The table lists the volume per atom, formation energy and density of 11 crystals that contain sulfur, calculated with MACE-MPA-0+D3(BJ) in MACE 0.3.16. Mean atomic masses are taken from the chemical formula, not calculated.

```
crystal      structure  volume per atom (Å³)  formation energy (eV/atom)  mean atomic mass (u)  density (g/cm³)
In8Te3Se3S2       P3m1                31.346                     −0.4175                 100.1             5.31
ZnCd3Se2S2        Cmm2                25.371                     −0.6561                  78.1             5.11
Sn3Se2S4            Cm                23.299                     −0.5014                  71.4             5.09
ZrHf2Se4S2          Cm                23.270                     −1.4742                  92.0             6.57
Ga2Se2S3          C2/m                22.674                     −0.4387                  56.2             4.12
Hf2SeS3           P3m1                22.313                     −1.6193                  88.7             6.60
Ga2S5             C2/m                21.564                     −0.4540                  42.8             3.30
ZrTiSn2S8           P2                21.524                     −0.9778                  52.7             4.07
ZrS3            P2_1/m                20.739                     −1.3622                  46.9             3.75
AlInS3             R32                19.398                     −0.8823                  47.6             4.07
Mo2SeS3         P2_1/m                18.346                     −0.9135                  61.2             5.54
```

The density ranges from 3.30 g/cm³ for Ga2S5 to 6.60 g/cm³ for Hf2SeS3. Across the table, mean atomic mass and density largely rise together. Compare In8Te3Se3S2 and Hf2SeS3: mean atomic mass 100.1 u and 88.7 u, density 5.31 g/cm³ and 6.60 g/cm³. Despite the higher mean atomic mass, In8Te3Se3S2 has the lower density. In8Te3Se3S2 is less dense than Hf2SeS3 although its atoms are heavier, since each atom occupies more volume, 31.346 Å³ against 22.313 Å³. The 7 crystals that contain selenium have a mean density of 5.48 g/cm³. For the others, the mean is 3.80 g/cm³.